**Formation energy, mean nearest-neighbour distance and density, crystals that contain rhodium**

Listed below are 6 crystals that contain rhodium. Their formation energy, mean nearest-neighbour distance and density were calculated in SIESTA 5.4.2 with BLYP. The mean atomic mass is not a calculated result. It follows from the formula. Densities here are likely slightly too low, since BLYP usually overestimates volumes slightly.

\begin{tabular}{lrrrr}
\hline
crystal & formation energy (eV/atom) & mean atomic mass (u) & mean nearest-neighbour distance (Å) & density (g/cm³) \\
\hline
La2ZnRh (P4/mmm) & -0.57 & 111.53 & 3.21 & 7.050 \\
Hf2Rh (I4/mcm) & -0.61 & 153.30 & 2.81 & 12.530 \\
Cu6PdRhN2 (P4/mmm) & 0.15 & 61.86 & 2.13 & 8.397 \\
Ta2Rh (I4/mcm) & -0.31 & 154.94 & 2.71 & 14.425 \\
Zr2Rh (I4/mcm) & -0.62 & 95.12 & 2.85 & 7.614 \\
Cu3RhN (Pm-3m) & 0.26 & 61.51 & 2.13 & 8.418 \\
\hline
\end{tabular}

Where mean nearest-neighbour distance is larger, formation energy is mostly lower. An exception is La2ZnRh: its mean nearest-neighbour distance is larger than that of Hf2Rh (3.21 Å against 2.81 Å), yet its formation energy is higher (-0.57 eV/atom against -0.61 eV/atom).